**Films with (010) faces that contain sulfur: minimum direct gap, ionisation energy and electron affinity**

I ran HISS calculations in the unnamed code for 6 films with (010) faces that contain sulfur. The table gives their minimum direct gap, ionisation energy and electron affinity. I took structures that had already been relaxed with HSE06.

```
crystal	crystal structure	film	minimum direct gap (eV)	ionisation energy (eV)	electron affinity (eV)
Mg2CdSeS2(010)	Cmc2_1	10.7 Å	3.81	7.1	3.33
Ga2In2Te5S(010)	Cm	4.2 Å	2.32	6.4	4.08
Sc2TeS2(010)	Immm	12.6 Å	2.52	6.1	3.79
SrS3(010)	Aea2	12.1 Å	2.71	5.9	3.15
Ag2GeTeS2(010)	Imm2	5.9 Å	1.61	5.8	4.23
Pb7Se2S5(010)	C2/m	8.5 Å	1.21	4.9	3.71
```

Crystals with a larger minimum direct gap mostly have a higher ionisation energy as well. It is a tendency, not a strict rule. SrS3(010) is one case that doesn't fit. Its minimum direct gap of 2.71 eV is larger than the 2.32 eV of Ga2In2Te5S(010). Its ionisation energy of 5.9 eV is lower than the 6.4 eV of Ga2In2Te5S(010). The ionisation energy of Mg2CdSeS2(010) is the highest here, 7.1 eV. The ionisation energy of Pb7Se2S5(010) is the lowest, 4.9 eV.